This section collects the density of states at the Fermi level and density of 7 crystals of two elements. Every value was obtained from LDA calculations carried out in Quantum ESPRESSO. Compared with measurement, LDA generally underestimates volumes slightly, which leads to slightly high densities.

| crystal | DOS at the Fermi level (states/eV per atom) | density (g/cm³) |
|---|---|---|
| PtW (P4/nmm) | 0.520 | 20.9 |
| AlW (Cmme) | 0.587 | 11.5 |
| ZrN (rock salt) | 0.327 | 7.5 |
| IrS2 (CdI2 type) | 0.450 | 8.7 |
| Pd3Ir (P-6m2) | 1.775 | 15.1 |
| VMn (CsCl type) | 0.289 | 7.9 |
| TiC (P6_3mc) | 0.134 | 4.4 |

In these crystals, a higher density of states at the Fermi level generally goes along with a higher density. The trend does not hold for every pair. For AlW the density of states at the Fermi level is 0.587 states/eV per atom, higher than the 0.520 states/eV per atom of PtW, but the density of AlW is 11.5 g/cm³, which is lower than the 20.9 g/cm³ found for PtW. Of the crystals listed, PtW has the highest density (20.9 g/cm³), while the lowest density belongs to TiC (4.4 g/cm³).